# Table of elastic constant C13 and elastic constant C11 for crystals of space group R-3m

Calculations with PET-MAD-S 1.6 in UPET 0.3.1 supply the elastic constant C13 and elastic constant C11 of the 14 crystals of space group R-3m shown below. Unlike the other columns, the mean atomic mass requires no calculation, being fixed by the formula.

\begin{tabular}{lrrr}
\hline
crystal & C13 (GPa) & C11 (GPa) & mean atomic mass (u) \\
\hline
TaMoSi2 & 137 & 235.8 & 83 \\
ZrCuH6 & 50 & 202.7 & 20 \\
SrCdF4 & 72 & 126.2 & 46 \\
Li7Ag2N3 & 16 & 109.7 & 26 \\
ScAl2InN4 & 90 & 450.5 & 34 \\
TiZn2AuPd4 & 96 & 205.5 & 100 \\
HfSnH4 & 23 & 119.2 & 50 \\
Zr3HfN4 & 146 & 376.3 & 64 \\
Ca2SbF & 17 & 27.7 & 55 \\
BaHgTe2 & 30 & 36.4 & 148 \\
HgPb3S4 & 47 & 35.0 & 119 \\
Sn2SeS & 41 & 87.0 & 87 \\
Ni3Sn2Te2 & 58 & 103.2 & 96 \\
TiNbSi2 & 118 & 207.0 & 49 \\
\hline
\end{tabular}

- The values of elastic constant C13 lie between 16 GPa, found for Li7Ag2N3, and 146 GPa, found for Zr3HfN4.
- In general, a higher elastic constant C13 is accompanied by a higher elastic constant C11, though the relation is not strict.
- Compare HgPb3S4 and Li7Ag2N3: the elastic constant C13 is higher for HgPb3S4 (47 GPa against 16 GPa), whereas the elastic constant C11 of HgPb3S4 is lower (35.0 GPa against 109.7 GPa). This does not follow the tendency.